We calculated the mean nearest-neighbour distance and formation energy of 10 crystals that contain tungsten with TPSS, using VASP 6.6.1. The values are collected below.

```
crystal	structure	mean nearest-neighbour distance (Å)	formation energy (eV/atom)
AuW3	Fm-3m	2.771	0.56
Au3W	Fm-3m	2.804	0.54
NiW3	Cu3Au type	2.748	0.20
PtW3	Pm-3n	2.569	0.01
Nb2V3WC3	R3	2.077	-0.44
Ru3WSi2	P4/mmm	2.527	-0.50
Ta2WN3	P-6	2.082	-0.74
ZrNb2WN4	P3m1	2.197	-0.97
WMoO6	P4/n	1.828	-1.97
WO3	P4/nmm	1.845	-2.07
```

The formation energy mostly follows the mean nearest-neighbour distance. A crystal whose mean nearest-neighbour distance is larger usually also has a higher formation energy. ZrNb2WN4 and Nb2V3WC3 break the pattern. ZrNb2WN4 has the larger mean nearest-neighbour distance, 2.197 Å to 2.077 Å, but its formation energy is lower, −0.97 eV/atom to −0.44 eV/atom. The mean nearest-neighbour distance is largest for Au3W and smallest for WMoO6, with values of 2.804 Å and 1.828 Å.